## Computed substitution energy and density of states near the Fermi level for a set of silicon-doped crystals

Calculations with r2SCAN, carried out in VASP 6.6.1, gave the substitution energy and density of states near the Fermi level of 11 silicon-doped crystals shown in the table.

```
crystal    crystal structure                      defect  substitution energy (eV)  DOS within 0.4 eV of the Fermi level (states/eV per atom)
V2AlC               P6_3/mmc  Si-doped, cell of 32 atoms                       0.0                                                      0.537
Sc4GaPt3                R-3m  Si-doped, cell of 32 atoms                       0.2                                                      0.551
AlB3Sb2P2               Cmm2  Si-doped, cell of 32 atoms                       0.7                                                      0.108
TiAl3             Cu3Au type  Si-doped, cell of 64 atoms                       0.5                                                      0.508
AlAs               NiAs type  Si-doped, cell of 36 atoms                       1.2                                                      0.162
CaCuP               P6_3/mmc  Si-doped, cell of 24 atoms                       1.6                                                      0.133
Ga3Pt5                  Cmmm  Si-doped, cell of 32 atoms                       0.5                                                      0.298
InB2As2P                P3m1  Si-doped, cell of 24 atoms                       0.7                                                      0.185
Ti2AlN              P6_3/mmc  Si-doped, cell of 32 atoms                      -0.1                                                      0.417
YC2                   I4/mmm  Si-doped, cell of 24 atoms                       2.0                                                      0.256
AlPt                   P2_13  Si-doped, cell of 32 atoms                       1.0                                                      0.106
```

The substitution energy was highest for Si-doped YC2 (2.0 eV) and lowest for Si-doped Ti2AlN (-0.1 eV). Crystals with a higher density of states near the Fermi level generally had a lower substitution energy, although the trend was not strict. For Si-doped YC2 and Si-doped AlB3Sb2P2, the relation was reversed: Si-doped YC2 had the higher density of states near the Fermi level (0.256 states/eV per atom, compared with 0.108 states/eV per atom), yet its substitution energy (2.0 eV) was higher than that of Si-doped AlB3Sb2P2 (0.7 eV). Si-doped Sc4GaPt3 and Si-doped Ti2AlN also ran counter to the tendency, in that Si-doped Sc4GaPt3 had a higher density of states near the Fermi level than Si-doped Ti2AlN (0.551 states/eV per atom and 0.417 states/eV per atom, respectively) but a substitution energy that was higher (0.2 eV compared with -0.1 eV).

Defect energies were calculated for neutral defects, with atoms exchanged with the pure elements.